## Calculated distance to the site's neighbours and change in volume per atom of point defects in crystals that contain aluminium

For 8 point defects in crystals that contain aluminium, the distance to the site's neighbours and change in volume per atom were calculated with PET-OMat-S+D3(BJ), using UPET 0.3.1. The results are given in the table below.

```
crystal     crystal structure                                            defect  mean distance to neighbours (Å)  change in volume (%)
Al3InAs4                P-43m                        Ge-doped, cell of 32 atoms                             2.49                 0.274
AlGaIn2Sb4               Pmm2                        Si-doped, cell of 32 atoms                             2.63                 0.000
InAlN2                   P3m1  25% Si, +1.6% biaxial strain in the (0001) plane                             2.47                12.779
Al4GeO8                  C2/m                        Mg-doped, cell of 26 atoms                             2.05                 2.404
Al2In3As5                  Cm                         P-doped, cell of 30 atoms                             2.51                −0.783
ScAl2InN4                 I-4                        Zr-doped, cell of 32 atoms                             2.09                 0.210
AlAgS2                   P3m1                                             25% P                             2.57                −0.633
AlGa3O6                    R3                                           16.7% N                             2.04                 2.160
```

The table shows a tendency for the change in volume per atom to be smaller in crystals whose distance to the site's neighbours is larger. One exception concerns Si-doped AlGaIn2Sb4 and P-doped Al2In3As5. The distance to the site's neighbours is larger for Si-doped AlGaIn2Sb4 (2.63 Å) than for P-doped Al2In3As5 (2.51 Å), while the change in volume per atom of Si-doped AlGaIn2Sb4, at 0.000 %, is larger than that of P-doped Al2In3As5, at −0.783 %. For Ge-doped Al3InAs4 and InAlN2 with 25% Si, the distance to the site's neighbours is nearly equal (2.49 Å and 2.47 Å), while the change in volume per atom differs markedly (0.274 % and 12.779 %). Of all crystals listed, InAlN2 with 25% Si has the largest change in volume per atom (12.779 %), while P-doped Al2In3As5 has the smallest (−0.783 %).